## Volume per atom and density of crystals that contain lead

For 11 crystals that contain lead, we compute the volume per atom and density with PBEsol, using SIESTA, and collect the results in the table below. The column for mean atomic mass needs no calculation, since the formula alone determines it.

| crystal | structure | volume per atom (Å³) | mean atomic mass (u) | density (g/cm³) |
|---|---|---|---|---|
| SnPb4Te5 | C2/m | 33.398 | 159 | 7.883 |
| Ge3Sn5Pb2 | Cm | 32.819 | 123 | 6.202 |
| BaPb3 | Cu3Au type | 32.469 | 190 | 9.703 |
| HgSn2Pb3Te6 | C2/m | 31.686 | 152 | 7.971 |
| SnPb3Se4 | Pm-3m | 28.552 | 132 | 7.678 |
| Sn4PbSe5 | I4/mmm | 27.348 | 108 | 6.539 |
| PbC | R-3m | 21.206 | 110 | 8.582 |
| Ga4SiPb | R3m | 21.115 | 86 | 6.739 |
| Li2InPb | Heusler | 20.244 | 84 | 6.888 |
| Si9Pb | C2 | 16.798 | 46 | 4.547 |
| CaNb2PbO6 | P4/mmm | 12.917 | 53 | 6.802 |

The highest density we find is that of BaPb3, 9.703 g/cm³, and the lowest density is that of Si9Pb, 4.547 g/cm³. Crystals with a higher density tend to have a higher mean atomic mass as well. The trend breaks for Li2InPb and Ge3Sn5Pb2. Although the density of Li2InPb is higher (6.888 g/cm³, compared with 6.202 g/cm³ for Ge3Sn5Pb2), the mean atomic mass of Li2InPb is lower (84 u, compared with 123 u). The atoms of Ge3Sn5Pb2 are heavier, yet Ge3Sn5Pb2 is less dense than Li2InPb. The reason is that they take up more room, 32.819 Å³ per atom against 20.244 Å³. Since density is the mean atomic mass divided by the volume per atom, the extra volume outweighs the extra mass. PbC and SnPb4Te5 also break the trend. The density of PbC is higher (8.582 g/cm³ versus 7.883 g/cm³), yet PbC has a lower mean atomic mass, 110 u against 159 u. The larger volume per atom of SnPb4Te5 accounts for its lower density. It amounts to 33.398 Å³, compared with 21.206 Å³ for PbC. Because density is mean atomic mass over volume per atom, this outweighs the heavier atoms of SnPb4Te5.